## Calculated density and formation energy of crystals of space group P3m1

Each row of the table is one of 9 crystals of space group P3m1. The columns give the density and formation energy. All entries were obtained with PET-MAD-S 1.6 in UPET 0.3.1.

| crystal | density (g/cm³) | formation energy (eV/atom) |
|---|---|---|
| Ga3Sb2P | 5.160 | −0.257 |
| AlIn2As3 | 5.026 | −0.436 |
| CaZn2SbP | 4.865 | −0.665 |
| GeSnPb4 | 7.578 | 0.195 |
| Cd3Hg5S8 | 6.409 | −0.452 |
| MgPbS2 | 4.340 | −1.030 |
| TaBiC2 | 9.600 | 0.646 |
| Mg3CdS4 | 2.786 | −1.464 |
| In8Sb3As2P3 | 5.342 | −0.275 |

- Sorted by density, the table starts with Mg3CdS4 at 2.786 g/cm³. It ends with TaBiC2 at 9.600 g/cm³.
- Where the formation energy is higher, the density is mostly higher too.
- Ga3Sb2P does not fit this pattern when set beside Cd3Hg5S8. Its formation energy is higher, −0.257 eV/atom against −0.452 eV/atom. Its density is lower, 5.160 g/cm³ against 6.409 g/cm³.
- Split the table into the 3 crystals that contain sulfur and the others. The mean density is 4.512 g/cm³ in the first group. It is 6.262 g/cm³ in the second.